**Effective electron mass, elastic constant C12 and effective hole mass for a set of crystals that contain arsenic**

Here we give the effective electron mass, elastic constant C12 and effective hole mass of 7 crystals that contain arsenic. The values come from PBEsol calculations in VASP.

```
crystal             electron mass (mₑ)  C12 (GPa)  hole mass (mₑ)
Al4SbAs3 (R3m)                    0.32      41.54           0.249
Ga2BAsP2 (I-4m2)                  0.31      37.02           0.204
Na3AsSe4 (P-42_1c)                0.44      14.92           0.731
Ga3In3AsP5 (P3m1)                 0.06      44.41           0.137
Al2InSbAs2 (I-4m2)                0.07      26.05           0.127
BeAl2SiAs4 (I-42m)                0.35      53.52           0.234
AlGa2InAs4 (P-4m2)                0.03      26.36           0.074
```

In this table, the elastic constant C12 and the effective hole mass show no clear relation. The elastic constant C12 ranges from 14.92 GPa for Na3AsSe4 to 53.52 GPa for BeAl2SiAs4.